### Results for crystals that contain niobium: density and mean nearest-neighbour distance

For 12 crystals that contain niobium, the density and mean nearest-neighbour distance were calculated with PBEsol, using the unnamed code, and the results are collected in the table. The column of mean atomic mass comes from the formula, not from the calculations.

```
crystal     structure  density (g/cm³)  mean nearest-neighbour distance (Å)  mean atomic mass (u)
ZrHf2NbSi4       Pmmm              8.1                                2.671                 81.68
TiNbGe4          F222              7.6                                2.622                 71.88
ZrTi2NbSi8       Amm2              4.8                                2.511                 42.05
ZrTi2NbSi8         Cm              4.8                                2.510                 42.05
NbS         NiAs type              6.9                                2.500                 62.48
ZrHfNbN3         I4mm              9.9                                2.203                 67.44
Nb3VN4          P-6m2              7.9                                2.166                 48.21
Nb2VC3          P-3m1              7.3                                2.159                 45.46
TaNbC2            P-6             10.4                                2.152                 74.47
HfNb3O8          Immm              6.8                                2.033                 48.77
ErNbO4          I-4m2              6.2                                2.005                 54.03
Sm2NbVO8          I-4              6.3                                1.890                 47.71
```

As a rule, where the mean atomic mass is higher, the density is higher too. ErNbO4 and Nb2VC3 go against this tendency: ErNbO4 has the higher mean atomic mass (54.03 u against 45.46 u), yet its density is lower, 6.2 g/cm³ against 7.3 g/cm³. Density is the mean atomic mass divided by the volume per atom. For ErNbO4 the heavier atoms are outweighed by the larger volume, 14.361 Å³ compared with 10.277 Å³ for Nb2VC3, so ErNbO4 ends up less dense. The tendency is broken by NbS and Nb3VN4 as well. Here the higher mean atomic mass belongs to NbS, 62.48 u as opposed to 48.21 u, whereas the density is lower for NbS (6.9 g/cm³) than for Nb3VN4 (7.9 g/cm³). Why is NbS less dense than Nb3VN4 when its atoms are heavier? They take up more room, at 15.131 Å³ per atom against 10.123 Å³. If only the 3 crystals that contain titanium are taken, the mean density is 5.7 g/cm³. For the crystals that remain it is 7.8 g/cm³.